Listed below are 20 crystals of space group Pmn2_1 that contain oxygen together with their volume per atom, band gap and formation energy. All values were calculated with PBEsol using VASP.

\begin{tabular}{lrrr}
\hline
crystal & volume per atom (Å³) & band gap (eV) & formation energy (eV/atom) \\
\hline
LaTi2AlO6 & 11.0 & 0.0 & -3.01 \\
VWO4 & 10.4 & 0.0 & -2.23 \\
TiTaO4 & 11.1 & 0.0 & -2.95 \\
NbWO4 & 11.3 & 0.0 & -2.29 \\
TaIrO4 & 11.3 & 0.0 & -1.84 \\
MoGeO5 & 12.2 & 0.0 & -1.69 \\
TaWO4 & 11.4 & 0.0 & -2.30 \\
TaNbO4 & 11.7 & 0.0 & -2.68 \\
TiNbO4 & 11.0 & 0.0 & -2.91 \\
TiVO4 & 10.0 & 0.0 & -2.73 \\
TaSO & 15.3 & 0.0 & -1.68 \\
BeCdO2 & 10.4 & 0.9 & -1.78 \\
ZrMoO5 & 14.3 & 1.0 & -2.56 \\
ZrWO5 & 14.3 & 1.0 & -2.66 \\
RuSO & 11.9 & 1.3 & -0.81 \\
ZnBeO2 & 9.1 & 2.3 & -2.08 \\
TaBiO4 & 14.0 & 2.3 & -2.12 \\
AlGaO3 & 14.2 & 2.5 & -2.40 \\
LaIn2BiO6 & 13.8 & 2.8 & -2.04 \\
Li2AlGaO4 & 10.3 & 3.8 & -2.44 \\
\hline
\end{tabular}

For TaSO, a volume per atom of 15.3 Å³ is calculated, which is the largest in the table. The smallest volume per atom is that of ZnBeO2, 9.1 Å³. In this table, formation energy and volume per atom do not appear to be related in any clear way. The formation energy of ZnBeO2, -2.08 eV/atom, is close to that of TaBiO4, -2.12 eV/atom. The volume per atom, however, is 9.1 Å³ for ZnBeO2 and 14.0 Å³ for TaBiO4. A steady rise in volume per atom is seen down the group: VWO4 10.4 Å³, NbWO4 11.3 Å³, TaWO4 11.4 Å³.